### Table of calculated volume per atom, band gap and density: crystals of space group Pn-3m

The following table gives the volume per atom, band gap and density of 9 crystals of space group Pn-3m, as calculated in GPAW with PBEsol.

\begin{tabular}{lrrr}
\hline
crystal & volume per atom (Å³) & band gap (eV) & density (g/cm³) \\
\hline
SiC2N4 & 21.3 & 4.2 & 1.21 \\
Ag2S & 25.3 & 1.7 & 5.43 \\
Mg3P2 & 21.4 & 1.0 & 2.09 \\
Mg3As2 & 23.4 & 0.6 & 3.16 \\
Mg3Sb2 & 28.6 & 0.4 & 3.67 \\
Sn3Sb2 & 34.9 & 0.0 & 5.71 \\
Cd3As2 & 25.3 & 0.0 & 6.40 \\
Sn3As2 & 29.8 & 0.0 & 5.64 \\
Cd3P2 & 23.1 & 0.0 & 5.75 \\
\hline
\end{tabular}

The series Mg3P2 1.0 eV, Mg3As2 0.6 eV, Mg3Sb2 0.4 eV replaces one element by the next one down its group. The band gap decreases at every step. In most cases, a higher density goes together with a smaller band gap. Compare Ag2S and Mg3As2: the density is higher for Ag2S (5.43 g/cm³ as opposed to 3.16 g/cm³), yet the band gap of Ag2S is larger, at 1.7 eV against 0.6 eV.